Calculated values of maximum zone-centre phonon frequency without LO shift, shear modulus, elastic constant C11 and elastic constant C12 for 8 crystals of three elements are given below. All runs used WC in SIESTA.

```
crystal	max. phonon at Γ, no LO shift (cm⁻¹)	shear modulus (GPa)	C11 (GPa)	C12 (GPa)
ScGaO3 (R-3c)	641.2	73.47	319.18	161
MgAuF3 (cubic perovskite)	546.8	36.26	155.92	62
CuAsS2 (P3m1)	357.9	32.99	143.94	57
NaAuCl2 (P4/mmm)	234.7	6.91	58.86	55
Ga2SbAs (P3m1)	253.1	32.51	104.54	40
MgZn2Se3 (I-4m2)	328.2	19.45	89.26	31
LiSbSe2 (R-3m)	269.6	29.45	94.78	27
In4Sb3P (P-4m2)	275.5	22.19	81.60	24
```

At the top of the range for maximum zone-centre phonon frequency without LO shift stood ScGaO3 with 641.2 cm⁻¹, and at the bottom stood NaAuCl2 with 234.7 cm⁻¹. In most cases, a crystal with a higher maximum zone-centre phonon frequency without LO shift also showed a higher elastic constant C11. Against this tendency, the elastic constant C11 of MgZn2Se3 (89.26 GPa) was lower than that of Ga2SbAs (104.54 GPa), even though MgZn2Se3 had the higher maximum zone-centre phonon frequency without LO shift (328.2 cm⁻¹ against 253.1 cm⁻¹).